## On the band gaps of crystals of space group P3m1

Calculations with PBE in CP2K yield the band gaps for 13 crystals of space group P3m1. These values make up the table. A separate relaxation with r2SCAN supplied the crystal structures. The mean atomic mass is not a result of the calculations. It follows directly from the formula.

| crystal | mean atomic mass (u) | band gap (eV) |
|---|---|---|
| Nb5MoC3N3 | 53.21 | 0.000 |
| In3As2N | 84.72 | 0.000 |
| AlW | 105.41 | 0.000 |
| ZrHfTiS6 | 56.66 | 0.000 |
| ZrHfTiSe6 | 87.93 | 0.000 |
| Mn2Cd4Se3S3 | 74.38 | 0.156 |
| ZrSiC2 | 35.83 | 0.888 |
| TiSiC2 | 24.99 | 0.951 |
| GaInBN3 | 39.56 | 1.002 |
| Al2InBN4 | 29.45 | 1.245 |
| ZrHfTiO6 | 45.95 | 1.933 |
| Zn4SiGeO8 | 35.02 | 1.950 |
| Si2GeSnO8 | 31.29 | 2.998 |

The 3 crystals that contain oxygen have a mean band gap of 2.294 eV. The others average 0.424 eV. As a rule, a larger band gap goes with a lower mean atomic mass, though the rule need not hold for every pair.

The tendency does not hold for ZrHfTiO6 and TiSiC2. Although the band gap is larger for ZrHfTiO6, at 1.933 eV compared with 0.951 eV, its mean atomic mass of 45.95 u is higher than the 24.99 u of TiSiC2. The tendency also fails for Mn2Cd4Se3S3 and Nb5MoC3N3. The band gap is larger for Mn2Cd4Se3S3 (0.156 eV) than for Nb5MoC3N3 (0.000 eV). The mean atomic mass, by contrast, is higher for Mn2Cd4Se3S3 (74.38 u) than for Nb5MoC3N3 (53.21 u).

The band gaps from PBE tend to be smaller than those found by measurement.